Ionisation energy, minimum direct gap and electron affinity for films with (11-20) faces

The ionisation energy, minimum direct gap and electron affinity given here for 7 films with (11-20) faces come from r2SCAN calculations in GPAW. Before these calculations, each structure was relaxed with PBE.

| crystal | crystal structure | film | ionisation energy (eV) | minimum direct gap (eV) | electron affinity (eV) |
|---|---|---|---|---|---|
| GaAlP2(11-20) | R3m | 3.9 Å | 6.11 | 2.55 | 3.69 |
| CaCuP(11-20) | P6_3/mmc | 4.0 Å | 3.89 | 1.15 | 2.76 |
| CuAgCl2(11-20) | P3m1 | 7.9 Å | 5.57 | 1.63 | 3.94 |
| Ge(11-20) | R-3 | 12.5 Å, H-capped | 4.52 | 0.66 | 4.04 |
| Mg3TeSeS(11-20) | P3m1 | 8.6 Å | 5.99 | 2.88 | 3.11 |
| GaInAsP(11-20) | R3m | 8.3 Å | 5.39 | 1.55 | 3.84 |
| SiGe3(11-20) | P3m1 | 4.0 Å, H-capped | 5.65 | 3.28 | 2.73 |

Of these crystals, SiGe3(11-20) has the largest minimum direct gap, at 3.28 eV, and Ge(11-20) the smallest minimum direct gap, at 0.66 eV. Where the minimum direct gap is larger, the ionisation energy is mostly higher as well. Against this, SiGe3(11-20) has a larger minimum direct gap than GaAlP2(11-20) (3.28 eV against 2.55 eV) but a lower ionisation energy (5.65 eV against 6.11 eV).